**Mean nearest-neighbour distance and surface energy of films that contain gallium**

We calculated the mean nearest-neighbour distance and surface energy of 6 films that contain gallium with SevenNet-0, running the calculations in SevenNet. The table gathers the results.

```
crystal	crystal structure	film	mean nearest-neighbour distance (Å)	surface energy (J/m²)
GaInO3(100)	C2/m	19.4 Å	1.9259	0.4
GaIn2AsP2(11-20)	P3m1	4.1 Å	2.4603	0.4
Ga5SbAs4(11-20)	R3m	6.2 Å	2.4741	0.5
GaP(110)	zinc blende	17.3 Å	2.3632	0.7
AlGa5P6(010)	Cm	5.8 Å	2.3466	0.7
Al2GaCo2(11-20)	P3m1	4.0 Å	2.3910	1.6
```

The surface energy and the mean nearest-neighbour distance do not follow each other in any clear way across these crystals.